We look at the volume per atom and lattice parameter c of 9 crystals of space group I-42m that contain oxygen. The numbers are calculated, not measured. The method is LDA, and the program is the unnamed code.

| crystal | volume per atom (Å³) | c (Å) |
|---|---|---|
| SrTiAl2O6 | 9.53 | 7.278 |
| LuYAl2O6 | 9.59 | 7.329 |
| SrHfAl2O6 | 9.77 | 7.424 |
| SrZrAl2O6 | 9.79 | 7.435 |
| SrAl2SnO6 | 9.99 | 7.365 |
| SrEuTi2O6 | 11.30 | 7.769 |
| EuTi2PbO6 | 11.47 | 7.809 |
| BaEuTi2O6 | 11.73 | 7.815 |
| SrCaSn2O6 | 12.46 | 8.118 |

Of all crystals in the table, SrCaSn2O6 has the largest volume per atom, at 12.46 Å³. The smallest volume per atom belongs to SrTiAl2O6, at 9.53 Å³. Crystals with a larger lattice parameter c mostly have a larger volume per atom as well. This is a tendency, not a strict rule.

SrHfAl2O6 and SrAl2SnO6 do not fit the tendency. SrHfAl2O6 has a larger lattice parameter c (7.424 Å, against 7.365 Å for SrAl2SnO6). Its volume per atom is smaller all the same (9.77 Å³, against 9.99 Å³). Down one group, in the series SrTiAl2O6 9.53 Å³, SrZrAl2O6 9.79 Å³, SrHfAl2O6 9.77 Å³, the volume per atom does not follow a single direction. Consider the 5 crystals that contain aluminium. Their volume per atom averages 9.73 Å³. For all other crystals, the average is 11.74 Å³.